Net spin moment per atom outside the frozen 4f shells and volume per atom of crystals that contain dysprosium

For 13 crystals that contain dysprosium I calculated the net spin moment per atom outside the frozen 4f shells and volume per atom with PBE+U, using VASP 6.6.1. The results are in the table.

```
crystal              net moment per atom, without frozen 4f (μB)  volume per atom (Å³)
GdDy2NbO7 (Cmcm)                                            0.64                  13.7
GdDyAl (Pnma)                                               2.55                  26.9
DyYFe2O6 (Pmc2_1)                                           0.00                  11.5
DyMn4Cu3O12 (Im-3)                                          0.80                  10.2
GdDyNi2 (Pm)                                                1.82                  20.2
Dy2CrSbO7 (Imma)                                            0.27                  12.4
Eu2DyIn3Pb2 (Cmcm)                                          1.78                  29.8
Dy2NiRuO6 (P2_1/c)                                          0.00                  11.5
Gd2Dy2Ni13B4 (Cmmm)                                         0.67                  13.5
DyCo3Ni4O12 (Im-3)                                          0.10                   9.7
Eu4DyInTl2 (I4/mcm)                                         3.82                  34.7
Eu4Dy7In9Ni4 (Cmmm)                                         1.19                  24.9
DyVO3 (Pnma)                                                0.00                  11.6
```

In terms of volume per atom, Eu4DyInTl2 was at the top with 34.7 Å³ and DyCo3Ni4O12 at the bottom with 9.7 Å³. There was a general tendency for a larger volume per atom to go with a larger net spin moment per atom outside the frozen 4f shells.

This did not hold for Dy2CrSbO7 compared with DyMn4Cu3O12. With a larger volume per atom of 12.4 Å³ against 10.2 Å³, Dy2CrSbO7 still had a smaller net spin moment per atom outside the frozen 4f shells, 0.27 μB against 0.80 μB. The 3 crystals that contain indium had a mean volume per atom of 29.8 Å³, against 14.1 Å³ for the rest.